**Work function and density of states near the Fermi level for a set of films with (110) faces**

We calculated work function and density of states near the Fermi level for 11 films with (110) faces. The method was LDA, and the program was VASP. All structures come from an earlier relaxation with PBEsol.

| crystal | crystal structure | film | work function (eV) | DOS within 0.2 eV of the Fermi level (states/eV per atom) |
|---|---|---|---|---|
| LiAl(110) | Fd-3m | 6.7 Å | 4.21 | 0.26 |
| AlIr(110) | CsCl type | 14.8 Å | 5.26 | 0.27 |
| Ag8Au(110) | – | 12 Å, Ag at the surface | 4.68 | 0.31 |
| NaInPtPb(110) | F-43m | 4.9 Å | 3.33 | 0.41 |
| TiAlNiRu(110) | P4mm | 8.6 Å | 4.76 | 0.49 |
| Al2CoAg(110) | P4/mmm | 6.0 Å | 4.97 | 0.77 |
| Ti2N(110) | I4_1/amd | 7.3 Å | 3.56 | 0.90 |
| Fe3Si(110) | Fm-3m | 5.9 Å | 5.12 | 1.03 |
| TaMn2Al(110) | Heusler | 8.4 Å | 4.90 | 1.07 |
| Nb2CuRh(110) | – | 8 Å, Cu at the surface | 4.30 | 1.09 |
| Pd(110) | fcc | 21.9 Å | 5.22 | 2.16 |

Of all entries, Pd(110) has the highest density of states near the Fermi level (2.16 states/eV per atom). LiAl(110) has the lowest (0.26 states/eV per atom). Knowing the work function of a crystal here says little about its density of states near the Fermi level. A similar work function does not mean a similar density of states near the Fermi level. AlIr(110) and Pd(110) have 5.26 eV and 5.22 eV, but 0.27 states/eV per atom and 2.16 states/eV per atom.